Using VASP with PBE+D3(BJ), the substitution energy and maximum gap near the Fermi level were calculated for 10 point defects in crystals that contain oxygen, and the results are gathered in the table.

```
crystal,crystal structure,defect,substitution energy (eV),max. gap near the Fermi level (eV)
BiIO,P4/nmm,"Sn-doped, cell of 24 atoms",0.60,0.8
LiHO,P4/nmm,"Pd-doped, −1% biaxial strain in the (001) plane, cell of 24 atoms",5.19,0.9
CrO3,Ama2,"Cl-doped, cell of 32 atoms",0.73,1.0
Ti2CO2,I-4m2,"N-doped, cell of 25 atoms",-2.73,1.1
MgAl2SiO6,P-3m1,"Au-doped, cell of 40 atoms",8.74,1.1
Ge2CO2,I-4m2,"F-doped, −0.5% biaxial strain in the (001) plane, cell of 25 atoms",0.71,1.2
MgZnH4O4,C2/m,"Sb-doped, cell of 40 atoms",6.83,1.8
Na2O,antifluorite,"Mg-doped, cell of 48 atoms",-0.45,1.9
ZrSnO4,P-3m1,"Cl-doped, cell of 24 atoms",2.06,1.9
CdMoTeO6,P-42_1m,"Zn-doped, cell of 36 atoms",-0.38,3.1
```

Among these crystals, Zn-doped CdMoTeO6 has the largest maximum gap near the Fermi level at 3.1 eV, while Sn-doped BiIO has the smallest at 0.8 eV. Within this table, the substitution energy and the maximum gap near the Fermi level show no clear relation to each other.